### Crystals of the Cu3Au type that contain indium and their calculated maximum zone-centre phonon frequency without LO shift and volume per atom

Calculated values of the maximum zone-centre phonon frequency without LO shift and volume per atom for 8 crystals of the Cu3Au type that contain indium are summarized below. The calculations used LDA as implemented in VASP.

| crystal | max. phonon at Γ, no LO shift (cm⁻¹) | volume per atom (Å³) |
|---|---|---|
| InPt3 | 191.42 | 15.677 |
| InAg3 | 166.27 | 17.108 |
| InAu3 | 143.63 | 17.530 |
| LiIn3 | 224.48 | 21.539 |
| LuIn3 | 147.95 | 22.324 |
| MgIn3 | 167.91 | 22.938 |
| YIn3 | 171.66 | 23.007 |
| LaIn3 | 150.13 | 25.234 |

The largest volume per atom in the table belongs to LaIn3 (25.234 Å³), and the smallest to InPt3 (15.677 Å³). The data give no clear sign that the volume per atom depends on the maximum zone-centre phonon frequency without LO shift.